## Calculated minimum direct gap and lattice parameter a of crystals of space group Pmmn

Listed below are the minimum direct gap and lattice parameter a of 11 crystals of space group Pmmn, as obtained from calculations at the rev-vdW-DF2 level with VASP.

| crystal | minimum direct gap (eV) | a (Å) |
|---|---|---|
| Sn2PbO3 | 2.129 | 3.9479 |
| GaSBr | 1.405 | 3.5535 |
| GaInN2 | 0.279 | 3.4929 |
| AlClO | 5.915 | 3.1600 |
| WMoS4 | 1.464 | 3.1691 |
| WMoSe4 | 1.128 | 3.3032 |
| WMoTe4 | 0.825 | 3.5356 |
| BiSBr | 1.458 | 4.1352 |
| AlBN2 | 3.714 | 2.7685 |
| Sb2O3 | 1.213 | 3.3820 |
| InBN2 | 0.560 | 2.8605 |

Within this set, the lattice parameter a offers no reliable guide to the minimum direct gap. Taking separately the 3 crystals that contain oxygen, one finds a mean minimum direct gap of 3.086 eV for them and of 1.354 eV for the rest. With a minimum direct gap of 5.915 eV, AlClO stands at the top of the set. GaInN2 stands at the bottom, with 0.279 eV.